# Maximum gap near the Fermi level and maximum shift of a host atom for a set of copper interstitials in crystals that contain nitrogen

In VASP, we ran r2SCAN calculations on 6 copper interstitials in crystals that contain nitrogen. The table holds the resulting maximum gap near the Fermi level and maximum shift of a host atom.

```
crystal	crystal structure	defect	max. gap near the Fermi level (eV)	max. shift of a host atom (Å)
CaCN2	R-3m	Cu interstitial, cell of 33 atoms	2.06	0.151
Al2Ga3InN6	Pm	Cu interstitial, cell of 25 atoms	1.59	0.158
Hf3N4	I-43d	Cu interstitial, cell of 29 atoms	1.98	0.310
SiGe5N8	Pm	Cu interstitial, cell of 29 atoms	2.02	0.412
Ge5SnN8	Pm	Cu interstitial, cell of 29 atoms	0.97	0.647
AlIn2N3	Cm	Cu interstitial, cell of 37 atoms	0.94	0.688
```

If you compare the maximum gap near the Fermi level and the maximum shift of a host atom column, you will see that a larger maximum gap near the Fermi level mostly goes with a smaller maximum shift of a host atom. Not every pair fits. Take the Cu interstitial in SiGe5N8 (maximum gap near the Fermi level 2.02 eV, maximum shift of a host atom 0.412 Å) and the Cu interstitial in Al2Ga3InN6 (maximum gap near the Fermi level 1.59 eV, maximum shift of a host atom 0.158 Å): the Cu interstitial in SiGe5N8 has the larger maximum gap near the Fermi level, yet its maximum shift of a host atom is larger. The Cu interstitial in CaCN2 and the Cu interstitial in SiGe5N8 have nearly the same maximum gap near the Fermi level (2.06 eV and 2.02 eV), but their maximum shift of a host atom differs clearly: 0.151 Å against 0.412 Å.